This section collects outward shift of the neighbours and maximum shift of a host atom for 11 point defects in crystals that contain germanium. All values are my own GFN1-xTB results from tblite 0.8.0.

| crystal | crystal structure | defect | mean outward shift of neighbours (Å) | max. shift of a host atom (Å) |
|---|---|---|---|---|
| Ge7Sn | P-43m | Sn vacancy, cell of 31 atoms | -0.24 | 0.2 |
| Si2Ge3Sn | P3m1 | Si-on-Ge antisite (next to 1 Si and 3 Sn), cell of 24 atoms | -0.04 | 0.1 |
| GeC | P-6m2 | C-on-Ge antisite, cell of 36 atoms | -0.32 | 0.3 |
| Si3Ge4Sn | P3m1 | Ge vacancy (next to 1 Ge and 3 Sn), cell of 31 atoms | -0.43 | 0.6 |
| SiGe5 | R3 | Ge vacancy (site 6 of 6), cell of 23 atoms | -0.08 | 0.1 |
| Si4Ge3Sn | Pmm2 | Ge-on-Sn antisite, cell of 32 atoms | -0.15 | 0.2 |
| Si5Ge4Sn3 | P3m1 | Ge-on-Sn antisite (site 3 of 3), cell of 36 atoms | -0.16 | 0.2 |
| Ge4Sn | C2/m | Sn-on-Ge antisite (site 2 of 4), cell of 30 atoms | 0.15 | 0.2 |
| Si5GeSn2 | Amm2 | Sn-on-Ge antisite, cell of 32 atoms | 0.15 | 0.2 |
| Si2GeC | R3m | C-on-Ge antisite, +0.5% biaxial strain in the (0001) plane, cell of 28 atoms | -0.32 | 0.3 |
| Si2GeSn | Cm | Si-on-Sn antisite (site 2 of 3), cell of 36 atoms | -0.20 | 0.3 |

Crystals with a larger outward shift of the neighbours mostly have a smaller maximum shift of a host atom. The Sn-on-Ge antisite in Ge4Sn and the Ge vacancy in SiGe5 go against this: the Sn-on-Ge antisite in Ge4Sn has the larger outward shift of the neighbours of the two (0.15 Å against -0.08 Å), yet its maximum shift of a host atom is larger (0.2 Å against 0.1 Å).